The following table gives calculated mean nearest-neighbour distance and density for 10 crystals that contain silicon. The calculations used RPBE and were carried out with SIESTA 5.4.2.

| crystal | mean nearest-neighbour distance (Å) | density (g/cm³) |
|---|---|---|
| TiSiO4 (P321) | 1.715 | 1.99 |
| Si3C (Imm2) | 2.014 | 2.60 |
| Si3GeO8 (C2) | 1.660 | 2.69 |
| Si6GeSnO16 (C2) | 1.669 | 2.80 |
| HfSiSnO6 (P2) | 1.785 | 3.76 |
| ZrHfSi4 (F222) | 2.662 | 6.34 |
| VCo2Ni2Si3 (Pm) | 2.317 | 6.41 |
| Ni2SiGe (P2_1/m) | 2.346 | 6.76 |
| LaIrSi3 (I4mm) | 2.569 | 7.42 |
| Co2Pt2Si3Ge (Pm) | 2.334 | 9.75 |

Co2Pt2Si3Ge shows the highest density in the set, 9.75 g/cm³, while TiSiO4 shows the lowest, 1.99 g/cm³. Crystals with a higher density tend to have a larger mean nearest-neighbour distance as well, although the relation is not strict.

Co2Pt2Si3Ge and ZrHfSi4 run against the tendency: with a density of 9.75 g/cm³ against 6.34 g/cm³, Co2Pt2Si3Ge has the higher density, whereas its mean nearest-neighbour distance, 2.334 Å against 2.662 Å, is smaller. Separating the 4 crystals that contain oxygen from the others gives mean values of the density of 2.81 g/cm³ and 6.55 g/cm³, respectively.